# Crystals that contain arsenic and their calculated density and volume per atom

The density and volume per atom of 12 crystals that contain arsenic, calculated at the PBE level with VASP, are listed in the table. Mean atomic masses were obtained from the formulae rather than from the calculations.

| crystal | structure | density (g/cm³) | volume per atom (Å³) | mean atomic mass (u) |
|---|---|---|---|---|
| RbAs2 | Fmmm | 1.9 | 66.8 | 78.4 |
| Sc7As | P-3m1 | 3.3 | 24.6 | 48.7 |
| Sc6As | P6/mmm | 3.6 | 22.7 | 49.2 |
| B5As2 | P6_3/mmc | 4.0 | 12.0 | 29.1 |
| Al3BAs2 | P-3m1 | 4.1 | 16.3 | 40.3 |
| AlIn2As3 | I-4m2 | 4.9 | 27.4 | 80.2 |
| GaIn2As3 | P6_3mc | 5.2 | 27.9 | 87.4 |
| Ga4Sb3As | I-42m | 5.2 | 28.4 | 89.9 |
| Nb3As4 | P-43m | 5.7 | 24.1 | 82.6 |
| SiAs5 | P-62m | 5.7 | 19.4 | 67.1 |
| InSb2As3 | P4mm | 6.5 | 24.9 | 97.2 |
| Tl2As3 | R-3m | 7.9 | 26.7 | 126.7 |

Among the crystals listed, RbAs2 exhibits the largest volume per atom, at 66.8 Å³, while B5As2 exhibits the smallest, at 12.0 Å³. As a general tendency, crystals whose volume per atom is larger also have a higher mean atomic mass. An exception is provided by RbAs2 and InSb2As3: RbAs2 has the larger volume per atom (66.8 Å³ against 24.9 Å³), yet its mean atomic mass is lower (78.4 u against 97.2 u). Although the volumes per atom of Sc7As and InSb2As3 are almost equal, at 24.6 Å³ and 24.9 Å³, their mean atomic masses differ markedly, at 48.7 u and 97.2 u. The volumes calculated with PBE are expected to be somewhat larger than in experiment, which makes the densities slightly too low.